Below, the Fermi velocity, lattice parameter a, minimum optical phonon frequency and maximum zone-centre phonon frequency without LO shift are listed for 7 crystals with the hcp structure. These values were obtained from calculations with RPBE in SIESTA.

```
crystal,mean Fermi velocity (×10⁵ m/s),a (Å),min. optical phonon at Γ (cm⁻¹),"max. phonon at Γ, no LO shift (cm⁻¹)"
Pd,2.177,2.8041,68,192.77
Zr,3.262,3.2623,75,148.92
Ir,5.150,2.7613,107,189.22
Ti,2.703,2.9697,123,173.72
Al,14.682,2.8449,132,294.46
Li,7.734,3.0756,133,322.91
Ru,6.541,2.7361,187,240.21
```

The lattice parameter a ranges from 2.7361 Å for Ru to 3.2623 Å for Zr. In this table, the maximum zone-centre phonon frequency without LO shift does not follow the lattice parameter a in any clear way.